Calculated electron affinity and ionisation energy of films with (110) faces

The table lists the electron affinity and ionisation energy of 10 films with (110) faces. All values were calculated with PBE+D3 in GPAW. The crystal structures had been relaxed with PBE before these calculations.

```
crystal         crystal structure                     film  electron affinity (eV)  ionisation energy (eV)
CsKTe3(110)                Cmc2_1                   13.9 Å                    3.64                     4.3
Ga5Sb2As3(110)                  –  10 Å, Sb at the surface                    4.10                     4.5
MgO(110)                rock salt                    6.0 Å                    2.76                     4.7
InAs(110)             zinc blende                    8.8 Å                    3.94                     4.8
GaSb(110)             zinc blende                    4.4 Å                    3.91                     4.8
InCuSe2(110)                I-42d                    6.2 Å                    4.09                     5.0
GaAs(110)                       –  10 Å, As at the surface                    4.09                     5.0
CdTe(110)             zinc blende                   14.0 Å                    4.14                     5.3
GaP(110)              zinc blende                    9.7 Å                    4.30                     5.4
SnS2(110)                   I-42d                    6.5 Å                    4.54                     6.2
```

The electron affinity ranges from 2.76 eV for MgO(110) to 4.54 eV for SnS2(110). The ionisation energy tends to follow the electron affinity. When the electron affinity is larger, the ionisation energy is mostly higher. Ga5Sb2As3(110) and InAs(110) go against this trend. Ga5Sb2As3(110) has the larger electron affinity of the two, 4.10 eV against 3.94 eV. Yet its ionisation energy is lower: 4.5 eV against 4.8 eV.